**Computed band gap and formation energy of crystals that contain gallium**

Calculations with PBEsol in ABINIT 10.8.3 gave band gap and formation energy for 18 crystals that contain gallium. The table collects the results. The mean atomic mass is not a calculated result. It follows from the formula.

```
crystal	band gap (eV)	mean atomic mass (u)	formation energy (eV/atom)
AlGaO3 (R-3)	4.1	28.94	-2.5198
TiGa3O6 (R3)	0.0	35.30	-2.1227
Sc2GaInN4 (Pm)	1.6	41.31	-1.0238
Sc3AlGa4P8 (Fmm2)	1.0	43.03	-0.5697
Ga6PN5 (Cm)	0.0	43.28	-0.4444
Li2GaBiO4 (P-3m1)	0.9	44.57	-1.4412
Ga3P2N (Imm2)	0.3	47.52	-0.3517
ScGaIn2N4 (R-3m)	1.2	50.04	-0.4543
GaBSbN (Pmn2_1)	0.0	54.08	0.0043
LuGaIn2O6 (R3)	2.1	57.03	-2.1422
AlGa2As3 (P6_3mc)	0.7	65.20	-0.3472
GaIn2AsP2 (I-4m2)	0.4	72.71	-0.2329
GaCuSe2 (P4/mmm)	0.0	72.80	-0.2553
Ga2SbP (Pmm2)	0.2	73.05	-0.2031
Al2Ga2Sb3As (R3m)	0.0	79.20	-0.1471
Ga6In2BiAs6P (Imm2)	0.0	83.59	-0.2049
GaInSbP (Cm)	0.0	84.32	-0.1494
GaBiAsP (Pmm2)	0.0	96.15	0.1037
```

Crystals that contain oxygen number 4. Their band gap averages 1.8 eV. The rest average 0.4 eV. A larger band gap mostly goes with a lower formation energy. This is a tendency, not a strict rule. The tendency fails for AlGa2As3 and TiGa3O6. The band gap is 0.7 eV for AlGa2As3 and 0.0 eV for TiGa3O6. The formation energy is -0.3472 eV/atom for AlGa2As3 and -2.1227 eV/atom for TiGa3O6, so that of AlGa2As3 is higher. The tendency also fails for Ga2SbP and Ga6PN5. Ga2SbP has the larger band gap, with 0.2 eV compared with 0.0 eV. Its formation energy of -0.2031 eV/atom is nonetheless higher than the value of -0.4444 eV/atom for Ga6PN5. With PBEsol, calculated band gaps usually fall short of experiment. Some crystals in this set exist only on paper. Calculations of this kind cannot tell which ones can be made.